The table below holds mean nearest-neighbour distance and ionisation energy for 13 sheets that contain hafnium. All values were calculated with PBE+D3(BJ) using VASP 6.6.1.

```
crystal                        form  mean nearest-neighbour distance (Å)  ionisation energy (eV)
HfPtSe4                single layer                                 2.57                    5.15
ZrHfSe4                    2 layers                                 2.67                    5.46
HfSeS                      4 layers                                 2.58                    5.69
ZrHf2Se3S3                 2 layers                                 2.58                    5.74
Hf3Se2S4                   2 layers                                 2.56                    5.82
HfTiS4                     2 layers                                 2.45                    6.00
Hf3SeS5                    2 layers                                 2.55                    6.03
HfSe2       turned 180°, Se over Hf                                 2.67                    6.07
HfBrN                      3 layers                                 2.37                    6.10
Hf2TiS6                    2 layers                                 2.47                    6.12
HfS2                       4 layers                                 2.54                    6.30
HfTiN2Cl2                  2 layers                                 2.20                    6.33
HfO2                   single layer                                 2.10                    7.90
```

- Where the ionisation energy is higher, the mean nearest-neighbour distance is mostly smaller.
- Counterexample: ionisation energy of HfSe2 is higher than that of HfPtSe4 (6.07 eV, 5.15 eV), yet the mean nearest-neighbour distance of HfSe2 is larger (2.67 Å, 2.57 Å).
- One more deviation concerns HfS2 and HfTiS4. Of the two, HfS2 has the higher ionisation energy, 6.30 eV to 6.00 eV. Its mean nearest-neighbour distance (2.54 Å) is nevertheless larger than that of HfTiS4 (2.45 Å).